Crystals of space group Pm: calculated lattice parameter c and transverse speed of sound

The lattice parameter c and transverse speed of sound reported here for 11 crystals of space group Pm are calculated values. I obtained them with r2SCAN, as implemented in VASP 6.6.1, and list them in the table. Unlike the other columns, the mean atomic mass is not a result of the calculations but is fixed by the formula.

| crystal | c (Å) | transverse speed of sound (km/s) | mean atomic mass (u) |
|---|---|---|---|
| AlInSbAs | 7.5172 | 2.488 | 85 |
| In4AsP3 | 7.2779 | 2.577 | 78 |
| Al3GaSb4 | 7.5299 | 2.681 | 80 |
| AlGaSbAs | 7.2541 | 2.861 | 73 |
| Y3AlN4 | 6.6134 | 3.030 | 44 |
| AlGaSbP | 7.1397 | 3.050 | 62 |
| Ga4AsP3 | 6.7142 | 3.513 | 56 |
| SiGe | 6.7727 | 4.003 | 50 |
| Al4AsP3 | 6.7481 | 4.245 | 34 |
| Si7Sn | 6.8106 | 4.458 | 39 |
| Si7Ge | 6.6611 | 4.954 | 34 |

As a rule, though not without exception, a crystal with a higher transverse speed of sound has a lower mean atomic mass here. I find a departure from this tendency in Ga4AsP3 and Y3AlN4. The transverse speed of sound is 3.513 km/s for Ga4AsP3 and 3.030 km/s for Y3AlN4, so it is higher for Ga4AsP3, yet the mean atomic mass of Ga4AsP3, 56 u, is higher than the 44 u of Y3AlN4.